Crystals that contain cobalt: maximum atomic spin moment and degree of spin polarisation near the Fermi level

The table below lists the maximum atomic spin moment and degree of spin polarisation near the Fermi level of 7 crystals that contain cobalt, as calculated with PBEsol in GPAW 26.7.0. The column for mean atomic mass follows from the formula of each crystal and does not depend on the calculations.

```
crystal    structure  mean atomic mass (u)  max. spin moment of an atom (μB)  degree of spin polarisation (%)
FeCoS2          R-3m                 44.72                             2.829                            58.81
Co3TeO6           R3                 40.04                             2.569                            88.46
Fe4Co4N       I4/mmm                 52.57                             2.430                            52.69
BeFeCo2       P4/mmm                 45.68                             2.406                             9.36
Co5W            Pmmm                 79.75                             1.552                            42.76
Sc2CoNiO6       P4mm                 30.35                             0.540                            46.12
VCo2N3         P-3m1                 35.14                             0.500                            24.33
```

Among the crystals in the table, Co3TeO6 has the highest degree of spin polarisation near the Fermi level, at 88.46 %, while BeFeCo2 has the lowest, at 9.36 %. As a rule, those crystals whose maximum atomic spin moment is larger also have a degree of spin polarisation near the Fermi level that is higher. Not every pair follows the trend. BeFeCo2, whose maximum atomic spin moment is larger than that of Sc2CoNiO6 (2.406 μB versus 0.540 μB), has a degree of spin polarisation near the Fermi level of 9.36 %, which is lower than the 46.12 % found for Sc2CoNiO6.